For 14 crystals of the CdI2 type, the lattice parameter c and elastic constant C33 were calculated with r2SCAN using the unnamed code, and the results are given below.

| crystal | c (Å) | C33 (GPa) |
|---|---|---|
| Ag2F | 5.73 | 214.3 |
| NbRe2 | 2.75 | 475.6 |
| Ta2Nb | 2.87 | 273.7 |
| Nb2B | 5.03 | 342.4 |
| Ga2Au | 5.81 | 163.6 |
| TiMo2 | 2.81 | 259.2 |
| Nb2C | 4.98 | 446.0 |
| Hf2C | 5.30 | 292.6 |
| Nb2Si | 5.31 | 263.9 |
| TiW2 | 2.77 | 345.3 |
| Li2F | 5.06 | 102.8 |
| NbMo2 | 2.79 | 318.1 |
| In2Au | 6.25 | 101.8 |
| SrSi2 | 5.16 | 77.6 |

The highest elastic constant C33 was found for NbRe2, at 475.6 GPa. The lowest elastic constant C33 belonged to SrSi2, at 77.6 GPa. A larger lattice parameter c generally went together with a lower elastic constant C33. Ag2F was an exception when compared with SrSi2. Its lattice parameter c was larger, 5.73 Å against 5.16 Å, and yet its elastic constant C33 was higher, 214.3 GPa against 77.6 GPa. The lattice parameter c of Nb2C (4.98 Å) was close to that of Li2F (5.06 Å). Their elastic constant C33, however, was clearly different, at 446.0 GPa and 102.8 GPa. The 6 crystals that contain niobium had a mean elastic constant C33 of 353.3 GPa, the others one of 194.7 GPa.